# Table of distance to the site's neighbours, substitution energy and change in volume per atom for tellurium-doped crystals

We use SevenNet to calculate, with SevenNet-l3i5, the distance to the site's neighbours, substitution energy and change in volume per atom of 11 tellurium-doped crystals. The table collects the results.

```
crystal,crystal structure,defect,mean distance to neighbours (Å),substitution energy (eV),change in volume (%)
AlGaSbAs,Pmm2,"Te-doped, −3% biaxial strain in the (001) plane, cell of 32 atoms",2.71,-0.36,0.01
CsBa2PI2,P-6m2,"Te-doped, cell of 24 atoms",3.64,0.89,-1.22
Mg4P2Se,P4/mmm,"Te-doped, cell of 28 atoms",2.80,1.35,2.69
YSe,rock salt,"Te-doped, cell of 32 atoms",3.04,0.98,1.43
CuI,zinc blende,"Te-doped, cell of 32 atoms",2.51,0.40,0.22
Na3P,P6_3/mmc,"Te-doped, cell of 24 atoms",3.21,-1.42,3.59
Ca6As2Br3Cl3,P-4m2,"Te-doped, cell of 28 atoms",3.04,2.39,2.69
Pd3Se4,I4_1/amd,"Te-doped, cell of 28 atoms",2.70,-0.04,1.28
YAlAsP,Pmm2,"Te-doped, cell of 32 atoms",2.88,-0.29,1.79
AlGa3Sb4,Pmm2,"Te-doped, cell of 32 atoms",2.78,-0.20,0.38
MgZn2Cd2S5,R3m,"Te-doped, cell of 40 atoms",2.67,1.47,2.04
```

- The distance to the site's neighbours ranges from 2.51 Å for Te-doped CuI to 3.64 Å for Te-doped CsBa2PI2.
- In this table, the change in volume per atom and the distance to the site's neighbours show no clear relation.
- The mean distance to the site's neighbours comes to 3.13 Å for the 4 crystals that contain phosphorus, against 2.78 Å for the rest.

The defect energies assume neutral defects and atoms exchanged with the pure elements.